## Crystals of space group Pmmm: calculated maximum zone-centre phonon frequency without LO shift, formation energy, shear modulus and minimum optical phonon frequency

For each of the 8 crystals of space group Pmmm below, the maximum zone-centre phonon frequency without LO shift, formation energy, shear modulus and minimum optical phonon frequency were calculated with PET-OMat-S, using UPET 0.3.1.

```
crystal	max. phonon at Γ, no LO shift (cm⁻¹)	formation energy (eV/atom)	shear modulus (GPa)	min. optical phonon at Γ (cm⁻¹)
Al3Co4Ge	369	-0.48	67.23	117
CoCuPdPt	220	-0.01	61.72	107
NiCuRu2	247	0.28	79.98	106
CoAgPdPt	209	0.12	54.91	104
MnFeCo3Pt3	249	-0.15	112.96	103
Zn2GaInNi4	255	-0.22	36.08	68
CoCu7	253	0.06	53.88	59
HfCrGa4	242	-0.04	31.03	41
```

The formation energy and the maximum zone-centre phonon frequency without LO shift tend to move in opposite directions across the table. NiCuRu2 and CoCuPdPt run against this trend. The maximum zone-centre phonon frequency without LO shift of NiCuRu2 is higher (247 cm⁻¹ versus 220 cm⁻¹), while its formation energy is higher (0.28 eV/atom versus −0.01 eV/atom). CoCu7 and HfCrGa4 also run against the trend: CoCu7 has the higher maximum zone-centre phonon frequency without LO shift (253 cm⁻¹ against 242 cm⁻¹), yet its formation energy of 0.06 eV/atom is higher than that of HfCrGa4 (−0.04 eV/atom). In terms of maximum zone-centre phonon frequency without LO shift, Al3Co4Ge comes top with 369 cm⁻¹ and CoAgPdPt bottom with 209 cm⁻¹.